The table lists 18 point defects in crystals that contain germanium. For each one it gives the defect formation energy, maximum shift of a host atom and gap between filled and empty levels. All values were calculated with r2SCAN in the unnamed plane-wave code.

| crystal | crystal structure | defect | defect formation energy (eV) | max. shift of a host atom (Å) | gap between filled and empty levels (eV) |
|---|---|---|---|---|---|
| Ca2GeO4 | P2_1/c | Ge-on-Ca antisite (site 2 of 2), cell of 28 atoms | 5.4 | 0.461 | 3.7 |
| Ti2SiGeO8 | C2 | O vacancy (site 2 of 4), cell of 23 atoms | 5.7 | 0.566 | 3.0 |
| SiGeSn2O8 | Cmm2 | Si-on-Sn antisite (site 2 of 2), cell of 24 atoms | −1.8 | 0.211 | 2.2 |
| Ge4Se7S | C2 | Ge vacancy (next to 4 Se), cell of 35 atoms | 2.7 | 1.009 | 1.8 |
| Ge2SiN4 | Cc | N vacancy (site 4 of 4), cell of 27 atoms | 2.8 | 0.208 | 0.3 |
| SiGe2Sn | P-4m2 | Ge-on-Sn antisite, cell of 32 atoms | −0.1 | 0.131 | 0.3 |
| ZrGeTe4 | Cmc2_1 | Ge-on-Zr antisite, cell of 36 atoms | 4.3 | 0.542 | 0.1 |
| Mg2HfGeO6 | R3 | Mg vacancy (site 2 of 2), cell of 39 atoms | 9.5 | 0.288 | 0.1 |
| BaLiAgGeSe4 | I-4 | Li interstitial, cell of 33 atoms | −0.1 | 2.013 | 0.0 |
| IrGeP | Pmn2_1 | Ge-on-P antisite, cell of 24 atoms | 1.2 | 0.102 | 0.0 |
| GeSnSb2Te5 | Cm | Sn vacancy, cell of 35 atoms | 1.2 | 0.444 | 0.0 |
| SrAlGeH | P3m1 | Al vacancy, cell of 35 atoms | 3.2 | 1.008 | 0.0 |
| SiGe | zinc blende | F interstitial, cell of 33 atoms | −1.2 | 0.838 | 0.0 |
| Si9Ge | Cm | Si vacancy (site 9 of 9), cell of 29 atoms | 3.9 | 0.205 | 0.0 |
| CdCu2GeSe4 | I-42m | Ge-on-Cd antisite, cell of 32 atoms | 1.9 | 0.047 | 0.0 |
| Ti3GeO8 | C2/m | Ge vacancy, cell of 47 atoms | 11.4 | 0.240 | 0.0 |
| Ca3GeO | Imma | H interstitial, cell of 31 atoms | 0.7 | 0.157 | 0.0 |
| GeSn4Te5 | R-3m | Li interstitial, cell of 31 atoms | −0.3 | 0.288 | 0.0 |

There is no obvious pattern between the maximum shift of a host atom and the gap between filled and empty levels in these data. The maximum shift of a host atom ranges from 0.047 Å for the Ge-on-Cd antisite in CdCu2GeSe4 up to 2.013 Å for the Li interstitial in BaLiAgGeSe4.